# Crystals of space group P6_3/mmc compared by density, band gap and elastic constant C13

This table holds density, band gap and elastic constant C13 for 12 crystals of space group P6_3/mmc. The values come from PBEsol calculations in GPAW. No calculation enters the mean atomic mass, which follows from the formula.

| crystal | density (g/cm³) | band gap (eV) | mean atomic mass (u) | C13 (GPa) |
|---|---|---|---|---|
| Cs2Te | 4.73 | 1.76 | 131.14 | 4 |
| NaAuTe | 7.38 | 0.00 | 115.85 | 12 |
| Ta2Al3Pt | 11.53 | 0.00 | 106.32 | 122 |
| AlW3C2 | 13.54 | 0.00 | 100.42 | 189 |
| TaBeSi | 9.53 | 0.00 | 72.68 | 116 |
| OsB2 | 13.14 | 0.00 | 70.62 | 239 |
| Li2MgPb | 4.60 | 0.00 | 61.35 | 1 |
| TiAlMo2C2 | 6.77 | 0.00 | 48.46 | 146 |
| YGaO3 | 5.52 | 2.40 | 41.33 | 146 |
| Ti3GaC2 | 5.36 | 0.00 | 39.56 | 82 |
| Li3Ag | 3.23 | 0.00 | 32.17 | 15 |
| Li3As | 2.49 | 0.56 | 23.94 | 3 |

The highest elastic constant C13 belongs to OsB2, the lowest to Li2MgPb. The density tends to be higher where the elastic constant C13 is higher.

Compare YGaO3 and TaBeSi: the elastic constant C13 is 146 GPa against 116 GPa, the density 5.52 g/cm³ against 9.53 g/cm³, so YGaO3 combines a higher elastic constant C13 with a density that is lower. Likewise, Ti3GaC2 has a higher elastic constant C13 than NaAuTe (82 GPa against 12 GPa), while its density is lower: 5.36 g/cm³ against 7.38 g/cm³. The elastic constant C13 averages 6 GPa over the 3 crystals that contain lithium and 117 GPa over all others.